Below are 14 crystals that contain cobalt with their volume per atom, density of states near the Fermi level and formation energy. The values come from calculations with PBEsol, run in VASP 6.6.1. The calculations do not give the mean atomic mass. The formula does.

```
crystal     structure  mean atomic mass (u)  volume per atom (Å³)  DOS within 0.2 eV of the Fermi level (states/eV per atom)  formation energy (eV/atom)
Co2PtSnO4        C2/m                 61.96                  10.8                                                       0.27                      -1.055
AlCo2AuO4        C2/m                 50.73                  10.3                                                       0.36                      -1.083
Al5CoPt            Cm                 55.56                  14.2                                                       0.41                      -0.369
Co2PtSi3       P4/mmm                 66.20                  11.6                                                       0.75                      -0.424
TaCo4Ir2W        Amm2                123.12                  12.6                                                       0.78                      -0.303
Ta2Co          I4/mcm                140.28                  15.0                                                       0.82                      -0.267
CrCoB2         Pmn2_1                 33.14                   7.9                                                       0.86                      -0.452
Co5Ni2Pt3        P3m1                 99.73                  12.1                                                       0.95                       0.074
FeCoNi2          P4mm                 58.04                  10.6                                                       1.01                      -0.007
Co5Pd3           C2/m                 76.74                  12.2                                                       1.02                       0.094
Co4CuPdPt2       P2/m                 99.48                  12.5                                                       1.11                       0.060
In2Co3Ni         Amm2                 77.52                  13.4                                                       1.35                       0.140
CoRu           P4/mmm                 80.00                  11.7                                                       1.39                       0.157
Nd2FeCoO6      P4/mmm                 49.93                  10.6                                                       2.03                      -2.307
```

The volume per atom is largest for Ta2Co (15.0 Å³) and smallest for CrCoB2 (7.9 Å³). Crystals with a higher mean atomic mass mostly have a larger volume per atom.

CoRu is an exception. Its mean atomic mass is higher than that of Al5CoPt (80.00 u against 55.56 u). But its volume per atom is smaller: 11.7 Å³ against 14.2 Å³. Mean volume per atom of the 3 crystals that contain oxygen: 10.6 Å³. Mean volume per atom of the others: 12.2 Å³.

The results say nothing about whether each crystal can be made. Some of them exist only on paper.